**Mean nearest-neighbour distance, transverse speed of sound, formation energy and density in a set of crystals that contain silicon**

For 15 crystals that contain silicon, the mean nearest-neighbour distance, transverse speed of sound, formation energy and density were calculated with PBEsol using GPAW 26.7.0. The results are collected in the following table.

```
crystal,mean nearest-neighbour distance (Å),transverse speed of sound (km/s),formation energy (eV/atom),density (g/cm³)
ZrSiS (P4/nmm),2.5850,4.4,-1.3587,5.06
Ru4Si3Ge (R3),2.4024,3.4,-0.5833,8.81
CoSi2 (fluorite),2.3067,3.8,-0.5664,5.06
SiS2 (P3_221),2.1478,2.6,-0.5559,2.42
TiSi2C3 (I-4m2),1.9178,4.9,-0.0840,3.45
VCoSi (half-Heusler),2.3277,4.4,-0.6046,5.90
ZrSiTe (P4/nmm),2.7693,3.0,-0.8906,6.63
SiSn (Imm2),2.5380,2.8,0.1453,4.55
Si10GeSn (Pm),2.3751,4.2,0.0443,3.07
TaNiSi (half-Heusler),2.4319,2.8,-0.3786,10.04
TaSiC2 (R3m),1.9585,3.4,0.1072,7.93
Mg4SiGe (P4/nmm),2.7455,4.1,-0.2167,2.57
YInSi2O7 (C2),1.7423,3.6,-2.7717,4.50
ZrSiSe (P4/nmm),2.6735,3.7,-1.1879,6.12
MoSiGe (I4mm),2.6185,4.7,-0.4033,7.74
```

Among the entries, TiSi2C3 has the highest transverse speed of sound, at 4.9 km/s, and SiS2 has the lowest transverse speed of sound, at 2.6 km/s. Comparing the columns for density and transverse speed of sound reveals no consistent trend. The transverse speed of sound decreases monotonically in the series ZrSiS 4.4 km/s, ZrSiSe 3.7 km/s, ZrSiTe 3.0 km/s, where only one element changes, moving down a group.